We computed the maximum zone-centre phonon frequency without LO shift and minimum optical phonon frequency of 9 crystals that contain lanthanum at the PET-OMAD-S level in UPET, and the table gathers the values. The mean atomic mass needs no calculation beyond the formula of each crystal.

| crystal | structure | max. phonon at Γ, no LO shift (cm⁻¹) | mean atomic mass (u) | min. optical phonon at Γ (cm⁻¹) |
|---|---|---|---|---|
| Ba2LaTaO6 | R-3 | 743.6 | 69 | 78 |
| Ba2LaNbO6 | C2/m | 725.2 | 60 | 63 |
| La3Mo2N3O4 | I-4m2 | 716.5 | 60 | -45 |
| LaGaO3 | R-3c | 665.0 | 51 | 93 |
| LaClO | P4/nmm | 386.7 | 63 | 57 |
| KLaS2 | R-3m | 225.9 | 61 | 91 |
| LaGaSe3 | Imma | 213.1 | 89 | -54 |
| Cs3LaBr6 | Fm-3m | 159.9 | 102 | -38 |
| La2ScTl9 | P-3m1 | 141.7 | 180 | -33 |

- On the whole, the maximum zone-centre phonon frequency without LO shift falls as the mean atomic mass rises.
- The trend does not hold for Ba2LaTaO6 and LaGaO3. Although the mean atomic mass of Ba2LaTaO6 is higher (69 u versus 51 u), its maximum zone-centre phonon frequency without LO shift (743.6 cm⁻¹) is higher than that of LaGaO3 (665.0 cm⁻¹).
- Of the crystals listed, 5 contain oxygen. Their maximum zone-centre phonon frequency without LO shift averages 647.4 cm⁻¹, against 185.2 cm⁻¹ for the remaining ones.

In the table of phonon frequencies, a negative value stands for an imaginary mode. Where such a value appears, the structure is not stable as given. These results say nothing about whether every crystal here can be made. Some are known only from calculations.